The table below covers 10 films that contain arsenic and gives the minimum direct gap and ionisation energy of each. LAK calculations in VASP supply every value. We take the crystal structures from relaxations carried out with LDA.

```json
[
  {"crystal": "Al4As3P(10-10)", "crystal structure": "–", "film": "14 Å, P at the surface", "minimum direct gap (eV)": 2.436, "ionisation energy (eV)": 5.817},
  {"crystal": "AlAs(10-10)", "crystal structure": "wurtzite", "film": "13.8 Å", "minimum direct gap (eV)": 2.321, "ionisation energy (eV)": 5.636},
  {"crystal": "AlIn2As2P(010)", "crystal structure": "Cm", "film": "8.3 Å", "minimum direct gap (eV)": 1.930, "ionisation energy (eV)": 5.511},
  {"crystal": "ZnGeAs2(110)", "crystal structure": "–", "film": "8 Å, As at the surface", "minimum direct gap (eV)": 1.169, "ionisation energy (eV)": 5.146},
  {"crystal": "GaIn2As3(100)", "crystal structure": "I-4m2", "film": "8.3 Å", "minimum direct gap (eV)": 1.415, "ionisation energy (eV)": 5.128},
  {"crystal": "Al4As3N(10-10)", "crystal structure": "–", "film": "14 Å, N at the surface", "minimum direct gap (eV)": 1.710, "ionisation energy (eV)": 4.920},
  {"crystal": "Al2InSb2As(100)", "crystal structure": "I-4m2", "film": "8.6 Å", "minimum direct gap (eV)": 1.186, "ionisation energy (eV)": 4.856},
  {"crystal": "Al4SbAs3(10-10)", "crystal structure": "–", "film": "14 Å, Sb at the surface", "minimum direct gap (eV)": 1.358, "ionisation energy (eV)": 4.541},
  {"crystal": "Zn2Ge2BiAs3(110)", "crystal structure": "–", "film": "8 Å, Bi at the surface", "minimum direct gap (eV)": 0.800, "ionisation energy (eV)": 4.447},
  {"crystal": "AlBAs2(11-20)", "crystal structure": "R3m", "film": "5.5 Å", "minimum direct gap (eV)": 0.778, "ionisation energy (eV)": 4.410}
]
```

AlBAs2(11-20) shows the lowest ionisation energy (4.410 eV), while Al4As3P(10-10) shows the highest (5.817 eV). A higher ionisation energy generally goes with a larger minimum direct gap in this table. Compare ZnGeAs2(110) with Al4As3N(10-10): ZnGeAs2(110) has a higher ionisation energy (5.146 eV against 4.920 eV), and still its minimum direct gap is smaller (1.169 eV against 1.710 eV).